### Minimum direct gaps for a set of crystals of space group R3m

The following values of minimum direct gaps were calculated for 11 crystals of space group R3m with PBE, using VASP. All structures were relaxed with PBEsol before these calculations. No calculation is involved in the mean atomic mass, which is determined by the formula.

<table>
<tr><th>crystal</th><th>mean atomic mass (u)</th><th>minimum direct gap (eV)</th></tr>
<tr><td>AlGa4Sb5</td><td>91.5</td><td>0.21</td></tr>
<tr><td>AlGa3Sb4</td><td>90.4</td><td>0.23</td></tr>
<tr><td>Si3Sn</td><td>50.7</td><td>0.36</td></tr>
<tr><td>Ga5As4P</td><td>67.9</td><td>0.68</td></tr>
<tr><td>AlGa4As3P2</td><td>59.3</td><td>0.93</td></tr>
<tr><td>LiScTe2</td><td>76.8</td><td>1.84</td></tr>
<tr><td>ZnS</td><td>48.7</td><td>2.27</td></tr>
<tr><td>MgGaInO4</td><td>39.0</td><td>2.30</td></tr>
<tr><td>ZrSnO3</td><td>51.6</td><td>2.76</td></tr>
<tr><td>ScBiO3</td><td>60.4</td><td>3.43</td></tr>
<tr><td>Si3GeO8</td><td>23.7</td><td>4.74</td></tr>
</table>

In most cases, a higher mean atomic mass goes with a smaller minimum direct gap. LiScTe2 and Si3Sn run against this tendency: LiScTe2 has the higher mean atomic mass (76.8 u against 50.7 u), yet its minimum direct gap is larger (1.84 eV against 0.36 eV). At 4.74 eV, the minimum direct gap of Si3GeO8 is the largest in the set. That of AlGa4Sb5, 0.21 eV, is the smallest. The mean atomic mass of Si3Sn (50.7 u) is close to that of ZrSnO3 (51.6 u), whereas the minimum direct gap differs markedly, at 0.36 eV and 2.76 eV. The mean minimum direct gap is 3.31 eV among the 4 crystals that contain oxygen and 0.93 eV among the others.